**Results for point defects in crystals that contain carbon: density of states near the Fermi level and defect formation energy**

Below are 14 point defects in crystals that contain carbon, each with its density of states near the Fermi level and defect formation energy as calculated with r2SCAN in GPAW.

```
crystal    crystal structure                                              defect  DOS within 0.4 eV of the Fermi level (states/eV per atom)  defect formation energy (eV)
Hf2TaC3                 Immm           C vacancy (site 2 of 2), cell of 29 atoms                                                      0.208                           1.5
Ti3CN2                I4/mmm  Ti vacancy (next to 4 C and 2 N), cell of 29 atoms                                                      0.290                           5.9
TiTa2NbC4                R3m   Ti-on-Ta antisite (site 2 of 2), cell of 32 atoms                                                      0.315                          -1.0
Hf2InC              P6_3/mmc                    C interstitial, cell of 33 atoms                                                      0.346                           2.7
W2MoC3                 P-6m2                  Mo-on-W antisite, cell of 24 atoms                                                      0.172                           0.0
SrHfB2C2               P-3m1                         C vacancy, cell of 23 atoms                                                      0.269                           3.1
Si2GeSnC2                 Cm                 Sn-on-Ge antisite, cell of 36 atoms                                                      0.078                           1.5
TiMo3CN3                P3m1   Ti-on-Mo antisite (site 3 of 3), cell of 32 atoms                                                      0.338                          -1.9
HfTa2C3                P-3m1                 Ta-on-Hf antisite, cell of 24 atoms                                                      0.287                           1.0
NbMoC2                 P-3m1                 Nb-on-Mo antisite, cell of 36 atoms                                                      0.562                          -0.8
Si4GeC3                   Pm          Si vacancy (site 4 of 8), cell of 31 atoms                                                      0.117                           0.8
ZrWC                    P3m1                         W vacancy, cell of 26 atoms                                                      0.461                           3.7
Hf2TiC3                P-3m1                 Ti-on-Hf antisite, cell of 24 atoms                                                      0.130                           0.4
Ge2PbC3                 P3m1           C vacancy (site 2 of 3), cell of 23 atoms                                                      0.201                          -2.4
```

Of all entries, the Ti vacancy in Ti3CN2 reaches the highest defect formation energy (5.9 eV), while the C vacancy in Ge2PbC3 shows the lowest (-2.4 eV). Across these crystals, knowing the density of states near the Fermi level tells little about the defect formation energy. Averaged over the 3 crystals that contain molybdenum, the defect formation energy is -0.9 eV, compared with 1.6 eV for the rest. The density of states near the Fermi level hardly separates the Ti vacancy in Ti3CN2 (0.290 states/eV per atom) from the Ta-on-Hf antisite in HfTa2C3 (0.287 states/eV per atom), while the defect formation energy does: 5.9 eV against 1.0 eV.

The defects are neutral, and their energies refer to atoms exchanged with the pure elements.